# Young's modulus, elastic constant C13 and elastic constant C12, crystals that contain silver

13 crystals that contain silver. Columns: Young's modulus, elastic constant C13 and elastic constant C12. Values calculated with MACE-MPA-0, run in MACE.

\begin{tabular}{lrrrr}
\hline
crystal & structure & Young's modulus (GPa) & C13 (GPa) & C12 (GPa) \\
\hline
LiAgB2O4 & I-4 & 197.6 & 137 & 107.1 \\
Cs2GaAgCl6 & P-3m1 & 10.7 & 4 & 8.6 \\
MgAg6P4 & P-6m2 & 16.8 & 68 & 82.3 \\
Ta2CuAgO6 & R32 & 196.2 & 137 & 128.8 \\
Co5CuAg6 & P3m1 & 108.3 & 62 & 107.7 \\
Al2CoAg & P3m1 & 99.4 & 75 & 85.9 \\
Co4AgRh & P-6 & 156.1 & 102 & 116.3 \\
Co4Ag3Pd & R-3m & 150.6 & 77 & 133.7 \\
Al9NiAgIr & P4mm & 60.3 & 90 & 87.7 \\
ScAgS2 & I-42d & 21.9 & 47 & 46.0 \\
ScAl5Ag6O12 & P-31m & 171.6 & 63 & 87.1 \\
SrZrAg2Sn2 & R3m & 59.7 & 48 & 49.8 \\
GdAg3Si2 & P6/mmm & 83.1 & 60 & 65.7 \\
\hline
\end{tabular}

The highest Young's modulus belongs to LiAgB2O4 (197.6 GPa) and the lowest to Cs2GaAgCl6 (10.7 GPa). Where the elastic constant C12 is higher, the Young's modulus is mostly higher too.

Exception: Co4Ag3Pd has the higher elastic constant C12 (133.7 GPa vs 107.1 GPa for LiAgB2O4), but its Young's modulus is lower (150.6 GPa vs 197.6 GPa). The elastic constant C12 of Al9NiAgIr (87.7 GPa) is close to that of ScAl5Ag6O12 (87.1 GPa), but their Young's modulus values are 60.3 GPa and 171.6 GPa.